The table lists band gap and mean nearest-neighbour distance for 18 crystals that contain zirconium. We compute all values with vdW-DF-C09 in SIESTA 5.4.2.

```
crystal              band gap (eV)  mean nearest-neighbour distance (Å)
Zr2TeSe2S (Cm)               0.000                               2.6487
BaZrAl4Ge4 (P2/m)            0.000                               2.6216
ZrHf3Se5S3 (P3m1)            0.204                               2.6109
ZrSeS (P3m1)                 0.404                               2.6009
BaZrAl4Si4 (P2/m)            0.000                               2.5847
ZrHf2Se3S3 (Cm)              0.430                               2.5782
ZrHf2Se2S4 (C2/m)            0.462                               2.5624
ZrHf2SnS8 (P2/m)             0.000                               2.5547
ZrPtSe2S2 (C2/m)             0.000                               2.5068
Sr2ZrHfN4 (C2/m)             0.151                               2.3419
ZrNCl (R-3m)                 1.652                               2.3324
Ba2ZrHfO6 (P4/mmm)           3.191                               2.2591
ZrNF (half-Heusler)          3.127                               2.2403
Ba2ZrTiO6 (Fm-3m)            2.324                               2.1750
Ba2ZrTiO6 (Amm2)             2.665                               2.1320
ZrHfO4 (P-4m2)               4.147                               2.0752
ZrHf2SnO8 (P1)               3.142                               2.0524
ZrGeO4 (I-4m2)               2.646                               1.9561
```

The mean nearest-neighbour distance is largest for Zr2TeSe2S (2.6487 Å) and smallest for ZrGeO4 (1.9561 Å). The mean nearest-neighbour distance and the band gap tend to move in opposite directions: a larger mean nearest-neighbour distance usually comes with a smaller band gap. Not every pair follows the pattern. For ZrSeS and ZrPtSe2S2, the mean nearest-neighbour distances are 2.6009 Å and 2.5068 Å, so ZrSeS has the larger mean nearest-neighbour distance, yet the band gaps are 0.404 eV and 0.000 eV, and the band gap of ZrSeS is the larger one. One more counterexample comes from ZrHf3Se5S3 and ZrHf2SnS8. For mean nearest-neighbour distance, we get 2.6109 Å for ZrHf3Se5S3 and 2.5547 Å for ZrHf2SnS8. For band gap, we get 0.204 eV for ZrHf3Se5S3 and 0.000 eV for ZrHf2SnS8. So ZrHf3Se5S3 has the larger mean nearest-neighbour distance but the larger band gap.